Calculated density of states near the Fermi level and defect formation energy for point defects in crystals that contain zirconium

The table below lists density of states near the Fermi level and defect formation energy for 14 point defects in crystals that contain zirconium, calculated with PBEsol in the unnamed code.

| crystal | crystal structure | defect | DOS within 0.4 eV of the Fermi level (states/eV per atom) | defect formation energy (eV) |
|---|---|---|---|---|
| Zr2Ti3 | Cm | Zr-on-Ti antisite (site 4 of 6), cell of 30 atoms | 1.25 | -0.05 |
| ZrTi3Si8 | Cm | Zr-on-Ti antisite (site 1 of 2), cell of 24 atoms | 0.27 | -0.02 |
| ZrHfTiN3 | P3m1 | Ti-on-Hf antisite, cell of 24 atoms | 0.36 | 0.10 |
| ZrHfTi4N6 | C2/m | Hf-on-Ti antisite (site 1 of 2), cell of 24 atoms | 0.36 | 0.17 |
| ZrTaCu | I4mm | Ta-on-Zr antisite, cell of 27 atoms | 0.89 | 0.31 |
| Zr3Sn | Fm-3m | Zr-on-Sn antisite, cell of 32 atoms | 1.28 | 0.31 |
| Zr2Ta5C7 | C2/m | C vacancy (site 3 of 4), cell of 27 atoms | 0.29 | 0.55 |
| ZrVSe4 | Pc | Se vacancy (site 4 of 4), cell of 23 atoms | 0.39 | 1.23 |
| Zr5Al2C3 | R-3m | Al-on-Zr antisite (site 2 of 3), cell of 30 atoms | 0.37 | 2.14 |
| ZrReSi | P-62m | Re vacancy, cell of 26 atoms | 0.38 | 2.36 |
| ZrFe2 | cubic Laves | Fe vacancy, cell of 23 atoms | 1.02 | 2.36 |
| ZrTi2N3 | P-3m1 | N interstitial, cell of 25 atoms | 0.35 | 4.27 |
| Zr3HfN4 | Imm2 | Hf vacancy, cell of 31 atoms | 0.27 | 4.67 |
| ZrVP | Pnma | V-on-P antisite, cell of 24 atoms | 0.64 | 4.93 |

Knowing the defect formation energy of a crystal here says little about its density of states near the Fermi level. Among the 4 crystals that contain nitrogen, the mean density of states near the Fermi level is 0.33 states/eV per atom, compared with 0.68 states/eV per atom for the remaining ones.